This table holds calculated values of the bulk moduli for 6 crystals of space group R-3m. The calculations were done in the unnamed plane-wave code at the r2SCAN level. The mean atomic mass follows from the formula and does not depend on the calculations.

| crystal | bulk modulus (GPa) | mean atomic mass (u) |
|---|---|---|
| VPt3 | 253 | 159 |
| RuIr | 358 | 147 |
| Mo2N | 325 | 69 |
| FeNi | 185 | 57 |
| Al4C3 | 171 | 21 |
| Li | 13 | 7 |

The bulk modulus ranges from 13 GPa for Li up to 358 GPa for RuIr. Crystals with a higher mean atomic mass mostly have a higher bulk modulus as well, although this is a tendency rather than a strict rule. An exception appears with VPt3 and RuIr. The bulk modulus of VPt3 is lower (253 GPa, against 358 GPa for RuIr), even though VPt3 has the higher mean atomic mass (159 u, against 147 u).